## Results for films that contain tellurium: surface energy and mean nearest-neighbour distance

Listed below are the surface energy and mean nearest-neighbour distance of 9 films that contain tellurium, as calculated with PET-OMAD-S in UPET 0.3.1.

```
crystal            crystal structure    film  surface energy (J/m²)  mean nearest-neighbour distance (Å)
ZnCdTe2(11-20)                  P3m1  11.0 Å                  0.223                                 2.65
Al2TeC(11-20)                    R3m   5.4 Å                  0.735                                 2.09
CuBiTeO(100)                  P4/nmm   6.0 Å                  0.491                                 2.36
Pb5TeSe2S2(100)                 I4mm   4.3 Å                  0.233                                 2.81
Ge2SnTe2Se(11-20)               P3m1   4.1 Å                  0.259                                 2.69
PtTeSe(10-10)                  P-3m1  10.2 Å                  0.652                                 2.57
PdTeSe(11-20)                   P3m1   3.9 Å                  0.574                                 2.52
GeBiTe2(11-20)                  R-3m   6.2 Å                  0.483                                 2.95
MgCdHgTe3(010)                  Imm2   6.9 Å                  0.270                                 2.76
```

The surface energy is highest for Al2TeC(11-20) (0.735 J/m²) and lowest for ZnCdTe2(11-20) (0.223 J/m²). On the whole, a larger mean nearest-neighbour distance tends to come with a lower surface energy. This does not hold for GeBiTe2(11-20) and ZnCdTe2(11-20). The mean nearest-neighbour distance of GeBiTe2(11-20) is larger (2.95 Å against 2.65 Å), but its surface energy of 0.483 J/m² is higher than the 0.223 J/m² of ZnCdTe2(11-20).